**Crystals that contain selenium: effective electron mass and band gap**

Each row of the table is one of 6 crystals that contain selenium. The columns give the effective electron mass and band gap. All entries were obtained with PBE in FLEUR. The crystal structures had been relaxed with rev-vdW-DF2 before these calculations.

```
crystal,structure,electron mass (mₑ),band gap (eV)
MoTeSe,P-6m2,0.703,0.568
WMoTe2Se2,P-6m2,0.692,0.440
Mo4Te2SeS5,Cm,0.680,0.642
MoTeSe,P6_3mc,0.530,0.674
WSe2,P6_3/mmc,0.482,0.980
Sc2Ge2Se5,P-3m1,0.244,0.767
```

The band gap ranges from 0.440 eV for WMoTe2Se2 to 0.980 eV for WSe2. The band gap and the effective electron mass tend to move in opposite directions. This holds for most entries. Compare MoTeSe (P-6m2) with WMoTe2Se2. MoTeSe (P-6m2) has the larger band gap of the two, 0.568 eV against 0.440 eV. Its effective electron mass is still larger, 0.703 mₑ against 0.692 mₑ. This pair is an exception.